Table of distance to the site's neighbours and change in volume per atom for point defects in crystals that contain sulfur

This table contains 10 point defects in crystals that contain sulfur. Their distance to the site's neighbours and change in volume per atom were computed with r2SCAN+rVV10 in VASP.

| crystal | crystal structure | defect | mean distance to neighbours (Å) | change in volume (%) |
|---|---|---|---|---|
| PtSeS | P3m1 | 25% P | 2.376 | -3.47 |
| NbWTe2S2 | P-6m2 | 25% P | 2.437 | -0.60 |
| MoTeS | P-6m2 | P-doped, cell of 24 atoms | 2.453 | -1.04 |
| TaWS4 | P-3m1 | Nb-doped, cell of 36 atoms | 2.457 | -0.04 |
| Ta2Ag2Te3S3 | Amm2 | 16.7% As | 2.682 | 0.30 |
| HfSnS4 | P3m1 | 25% P | 2.690 | 0.11 |
| SnPS3 | R-3 | Ga-doped, cell of 30 atoms | 2.729 | -1.46 |
| Hf2TiS6 | C2/m | Bi-doped, cell of 36 atoms | 2.737 | 1.89 |
| WMoTe3S | P-3m1 | Bi-doped, cell of 36 atoms | 2.864 | -0.04 |
| ZrSnS4 | P3m1 | 25% Sb | 3.061 | 5.72 |

- Crystals with a larger change in volume per atom tend to have a larger distance to the site's neighbours as well.
- One departure is seen for Nb-doped TaWS4, whose change in volume per atom of -0.04 % is larger than the -1.46 % of Ga-doped SnPS3, while its distance to the site's neighbours of 2.457 Å is smaller than the 2.729 Å of Ga-doped SnPS3.
- A similar exception is presented by Ta2Ag2Te3S3 with 16.7% As in comparison with Bi-doped WMoTe3S. Although a larger change in volume per atom is computed for Ta2Ag2Te3S3 with 16.7% As (0.30 %, against -0.04 % for Bi-doped WMoTe3S), a distance to the site's neighbours of 2.682 Å is obtained, which is smaller than the value of 2.864 Å for Bi-doped WMoTe3S.
- Among the crystals listed, ZrSnS4 with 25% Sb has the largest change in volume per atom, at 5.72 %, and PtSeS with 25% P the smallest, at -3.47 %.